Results for films that contain zirconium, mean nearest-neighbour distance, work function and surface energy

Here are the calculated mean nearest-neighbour distance, work function and surface energy for 10 films that contain zirconium, obtained with LDA in CP2K.

```
crystal	crystal structure	film	mean nearest-neighbour distance (Å)	work function (eV)	surface energy (J/m²)
ZrCuSiAs(100)	P4/nmm	3.6 Å	2.435	4.95	1.776
ZrCo2Si2(100)	I4/mmm	3.7 Å	2.286	4.86	2.819
ZrGeSb(101)	P4/nmm	10.4 Å	2.766	4.84	1.432
ZrSiGe(110)	F222	6.6 Å	2.562	4.12	2.129
ZrNiSn(110)	half-Heusler	10.7 Å	2.529	4.31	2.251
ZrGe(010)	Pnma	7.9 Å	2.600	3.79	1.850
ZrTiMo2C4(010)	C2/m	4.6 Å	2.065	4.32	3.458
ZrTiN(100)	Pmn2_1	7.9 Å	2.035	3.29	2.718
ZrN(10-10)	NiAs type	11.0 Å	2.219	3.61	2.617
ZrAl3(100)	I4/mmm	7.9 Å	2.728	4.38	2.024
```

Of the crystals in the table, ZrGeSb(101) has the largest mean nearest-neighbour distance, 2.766 Å, and ZrTiN(100) the smallest mean nearest-neighbour distance, 2.035 Å. Crystals with a larger mean nearest-neighbour distance mostly have a lower surface energy, though not without exceptions. Not every pair follows the tendency. ZrSiGe(110) has a larger mean nearest-neighbour distance than ZrCuSiAs(100) (2.562 Å against 2.435 Å), yet its surface energy of 2.129 J/m² is higher than the 1.776 J/m² of ZrCuSiAs(100).